The density of states near the Fermi level, surface energy and mean nearest-neighbour distance of 6 films with (100) faces were determined by optB88-vdW calculations in CP2K and are presented below.

```
crystal        crystal structure    film  DOS within 0.2 eV of the Fermi level (states/eV per atom)  surface energy (J/m²)  mean nearest-neighbour distance (Å)
PdSi(100)                   Pnma  11.1 Å                                                       0.43                   1.72                                2.441
NiCu5(100)                  C2/m   6.1 Å                                                       0.45                   1.58                                2.517
HfSi(100)                   Pnma  13.8 Å                                                       0.47                   2.63                                2.575
ZrSi(100)                   Pnma   6.9 Å                                                       0.60                   2.44                                2.579
SrPd2As2(100)             I4/mmm   6.5 Å                                                       0.51                   0.93                                2.662
Sr2Pb3(100)               P4/mbm  16.9 Å                                                       0.58                   0.58                                3.301
```

In general, the density of states near the Fermi level is higher where the mean nearest-neighbour distance is larger, although the relation is not strict. A counterexample is given by SrPd2As2(100) and ZrSi(100). With a mean nearest-neighbour distance of 2.662 Å, SrPd2As2(100) exceeds ZrSi(100) (2.579 Å) in this respect, but its density of states near the Fermi level, 0.51 states/eV per atom, is lower than the 0.60 states/eV per atom found for ZrSi(100). The comparison of HfSi(100) with ZrSi(100) is instructive: the mean nearest-neighbour distance is practically equal (2.575 Å versus 2.579 Å), while the density of states near the Fermi level differs clearly (0.47 states/eV per atom versus 0.60 states/eV per atom).